What the table holds is the formation energy and band gap of 15 crystals that contain germanium, and every value comes from an r2SCAN+rVV10 calculation run in VASP.

| crystal | formation energy (eV/atom) | band gap (eV) |
|---|---|---|
| Mo3Ge2Sn3C4 (P3m1) | 0.55 | 0.000 |
| Si6GeC5 (P3m1) | -0.10 | 0.000 |
| GaIn7GeSe7 (P3m1) | -0.47 | 0.000 |
| GeS (rock salt) | -0.23 | 0.000 |
| Si3Ge2C (I-4m2) | 0.28 | 0.000 |
| V2Si3Ge (Amm2) | -0.31 | 0.000 |
| ZnGeN2 (P-6m2) | 0.59 | 0.000 |
| GeTe (rock salt) | -0.02 | 0.148 |
| SiGe3 (P-3m1) | 0.02 | 0.424 |
| Sc2Ge2Te5 (P-3m1) | -0.76 | 0.776 |
| Ti4NiPt3Ge4 (P-43m) | -0.90 | 0.805 |
| Y2Ge2Te5 (P-3m1) | -0.88 | 1.014 |
| GeSnS2 (P2_1/c) | -0.44 | 1.260 |
| WGeO4 (P2/c) | -1.89 | 2.020 |
| HfSi2GeO8 (Pmm2) | -2.58 | 3.848 |

Broadly, crystals with a higher formation energy have a smaller band gap, though not every pair follows this. Not every pair fits. With 0.02 eV/atom, SiGe3 has a higher formation energy than GaIn7GeSe7 (-0.47 eV/atom), and still its band gap of 0.424 eV is larger than that of GaIn7GeSe7, 0.000 eV. Next, GeTe and V2Si3Ge give us one more exception. Even though GeTe has the higher formation energy (-0.02 eV/atom, compared with -0.31 eV/atom for V2Si3Ge), the band gap of GeTe is larger, at 0.148 eV against 0.000 eV.